For 8 films that contain boron, the ionisation energy, electron affinity and band gap given here were calculated with PBE, using VASP. All structures used here had first been relaxed with PBEsol.

```
crystal           crystal structure                   film  ionisation energy (eV)  electron affinity (eV)  band gap (eV)
BP(110)                 zinc blende                 11.2 Å                     5.5                     5.3           0.23
AlB2Sb2As(11-20)               P3m1                  7.6 Å                     4.8                     4.4           0.40
Al2B3As5(11-20)                 R3m                  7.2 Å                     5.1                     4.5           0.59
B2PN(11-20)                    P3m1                  8.6 Å                     4.7                     3.9           0.78
AlBP2(11-20)                   P3m1                  3.5 Å                     5.6                     4.4           1.18
CuBS2(110)                    I-42d                  7.0 Å                     5.3                     3.9           1.44
RbBSe3(010)                  P2_1/c                  6.1 Å                     3.8                     1.9           1.88
BN(110)                           –  8 Å, B at the surface                     6.6                     4.1           2.45
```

The band gap ranges from 0.23 eV for BP(110) to 2.45 eV for BN(110). The band gap and the electron affinity tend to move in opposite directions: a larger band gap usually comes with a smaller electron affinity. BN(110) goes against this trend. Its band gap is larger than that of B2PN(11-20), 2.45 eV against 0.78 eV. Yet its electron affinity is larger, 4.1 eV against 3.9 eV.